### Calculated density of states near the Fermi level and change in volume per atom for point defects in crystals that contain nitrogen

The table lists the density of states near the Fermi level and change in volume per atom of 9 point defects in crystals that contain nitrogen, all calculated with r2SCAN in VASP.

| crystal | crystal structure | defect | DOS within 0.4 eV of the Fermi level (states/eV per atom) | change in volume (%) |
|---|---|---|---|---|
| Nb2CN | Imm2 | 25% S | 0.45 | 5.49 |
| TiMo3CN3 | P3m1 | 8.33% W | 0.47 | 0.31 |
| WN | WC type | 12.5% B | 0.44 | 0.95 |
| TaMoCN | P3m1 | 16.7% Sb | 0.38 | 5.57 |
| Zr2InN | P6_3/mmc | 12.5% P | 0.40 | 2.89 |
| HfTiCN | P4mm | 12.5% Zr | 0.25 | 0.35 |
| Ti2N | I4_1/amd | 25% V | 0.53 | −3.76 |
| InN | rock salt | 25% V | 0.35 | −5.63 |
| In4SbAs2N | Pmm2 | 12.5% C | 0.14 | −3.47 |

Ti2N with 25% V has the highest density of states near the Fermi level in the table, 0.53 states/eV per atom, while In4SbAs2N with 12.5% C has the lowest, 0.14 states/eV per atom. In this table, change in volume per atom and density of states near the Fermi level show no clear relation. The mean density of states near the Fermi level is 0.30 states/eV per atom for the 3 crystals that contain indium and 0.42 states/eV per atom for all the others.